Table: distance to the site's neighbours and change in volume per atom of point defects in crystals that contain tin

Below are the distance to the site's neighbours and change in volume per atom of 14 point defects in crystals that contain tin. None of these values is measured: each was calculated with HSE06, using the unnamed plane-wave code.

```
crystal    crystal structure                      defect  mean distance to neighbours (Å)  change in volume (%)
Cu2ZnSnS4              I-42m  Zr-doped, cell of 32 atoms                           2.4229                  0.20
BaZnSnSb2             Cmc2_1  Se-doped, cell of 30 atoms                           3.1653                 −0.82
Au5Sn                    R32                      20% Ga                           3.0883                  3.85
Ti5Sn3              P6_3/mcm  Ge-doped, cell of 32 atoms                           2.8155                 −1.21
CuPd2Sn               P4/mmm                      25% Pb                           2.8426                  1.43
SnS                     Pnma  Zn-doped, cell of 32 atoms                           2.2801                  0.73
ZnSnP2                 I-42d                      25% Br                           2.8901                  3.32
Ti2Sn               P6_3/mmc  Al-doped, cell of 36 atoms                           2.8672                 −0.70
SiSn6O8                F-43m                    16.7% Ge                           1.8673                 −2.15
AuSn               NiAs type                     12.5% Y                           2.9752                  0.65
BaSnO3      cubic perovskite                     16.7% S                           2.4607                 12.32
Sn5Se7                  C2/m                      10% Bi                           2.7879                  0.29
SnO2                  rutile                     6.25% P                           2.3721                  6.16
Ba5Ga5Sn               P-6m2   Y-doped, cell of 33 atoms                           3.4679                 −2.27
```

Knowing the change in volume per atom of a crystal in this table tells us little about its distance to the site's neighbours.